We calculate the ionisation energy, electron affinity and minimum direct gap of 7 films that contain strontium with r2SCAN, using VASP, and collect the values in the table below. A relaxation with LDA provides the crystal structures used here.

| crystal | crystal structure | film | ionisation energy (eV) | electron affinity (eV) | minimum direct gap (eV) |
|---|---|---|---|---|---|
| BaSrSnO4(001) | – | 13 Å, Sr at the surface | 4.78 | 1.26 | 3.515 |
| Ba2SrS3(001) | – | 9 Å, Ba at the surface | 3.69 | 1.37 | 2.314 |
| SrO(110) | rock salt | 5.4 Å | 2.87 | 1.38 | 1.488 |
| SrS(001) | rock salt | 17.7 Å | 4.71 | 1.97 | 2.745 |
| SrCa2S3(001) | – | 9 Å, Ca at the surface | 5.26 | 2.34 | 2.960 |
| SrAgAs(11-20) | P6_3/mmc | 4.4 Å | 3.85 | 2.97 | 0.878 |
| SrPb2S3(001) | – | 9 Å, Pb at the surface | 4.59 | 3.18 | 1.408 |

The minimum direct gap is largest for BaSrSnO4(001), at 3.515 eV, and smallest for SrAgAs(11-20), at 0.878 eV. The table shows a general tendency for the minimum direct gap to increase along with the ionisation energy, although not in every case. Compared with SrO(110), SrAgAs(11-20) has a higher ionisation energy, 3.85 eV against 2.87 eV, but a minimum direct gap that is smaller, 0.878 eV against 1.488 eV.